This entry collects lattice parameter a and band gap for 8 crystals of space group Ia-3 that contain oxygen. The values come from PBE calculations carried out in VASP 6.6.1. The mean atomic mass is not a calculated result but follows directly from the formula.

| crystal | a (Å) | band gap (eV) | mean atomic mass (u) |
|---|---|---|---|
| V2O3 | 9.4094 | 0.000 | 29.98 |
| In2O3 | 10.2983 | 0.914 | 55.53 |
| Ga2O3 | 9.4149 | 2.203 | 37.49 |
| Lu2O3 | 10.4695 | 3.524 | 79.59 |
| La2O3 | 11.4008 | 3.537 | 65.16 |
| Sc2O3 | 9.9136 | 3.833 | 27.58 |
| Y2O3 | 10.6554 | 4.123 | 45.16 |
| Al2O3 | 8.9775 | 5.215 | 20.39 |

Crystals with a larger lattice parameter a generally have a higher mean atomic mass as well, though not without exception. The tendency does not hold for La2O3 and Lu2O3. Although La2O3 has a larger lattice parameter a (11.4008 Å, against 10.4695 Å for Lu2O3), its mean atomic mass of 65.16 u is lower than the 79.59 u of Lu2O3.